**Crystals that contain palladium: formation energy and mean nearest-neighbour distance**

Calculations with LDA in SIESTA 5.4.2 gave the formation energy and mean nearest-neighbour distance shown here. The table contains 11 crystals that contain palladium. The column with the mean atomic mass comes from the formula alone.

| crystal | formation energy (eV/atom) | mean nearest-neighbour distance (Å) | mean atomic mass (u) |
|---|---|---|---|
| BaSrZrPdO6 (F-43m) | -2.880 | 2.1451 | 52 |
| NiPdSi2 (P2_1) | -0.431 | 2.3885 | 55 |
| CoNi2Pd (R3m) | 0.108 | 2.4339 | 71 |
| Pd4Si3Ge (Pm) | -0.566 | 2.4336 | 73 |
| CoPdGe2 (P2_1) | -0.237 | 2.3924 | 78 |
| NiPdIr2Si3Ge (Pm) | -0.570 | 2.3714 | 88 |
| SrPd2Ge2 (I4/mmm) | -0.774 | 2.6631 | 89 |
| SrPdAs (P6_3/mmc) | -1.026 | 2.7226 | 90 |
| Zr3Al3PdIr2 (P-62m) | -0.916 | 2.6395 | 94 |
| InPd5 (Pmm2) | -0.159 | 2.6773 | 108 |
| CuAuPd2 (P3m1) | -0.003 | 2.6246 | 118 |

The largest value of the mean nearest-neighbour distance is 2.7226 Å, for SrPdAs. The smallest is 2.1451 Å, for BaSrZrPdO6. As a rule, a higher mean atomic mass comes with a larger mean nearest-neighbour distance. The trend is clear but not strict. NiPdIr2Si3Ge and CoNi2Pd form an exception. The mean atomic mass of NiPdIr2Si3Ge is 88 u, against 71 u for CoNi2Pd. The mean nearest-neighbour distance of NiPdIr2Si3Ge is 2.3714 Å, which is smaller than the 2.4339 Å of CoNi2Pd. Another exception is the pair of CuAuPd2 and SrPdAs. CuAuPd2 has the higher mean atomic mass, with 118 u against 90 u. Yet the mean nearest-neighbour distance of CuAuPd2 is smaller, with 2.6246 Å against 2.7226 Å. Some crystals in this list exist only on paper. The calculations do not show whether they can be made.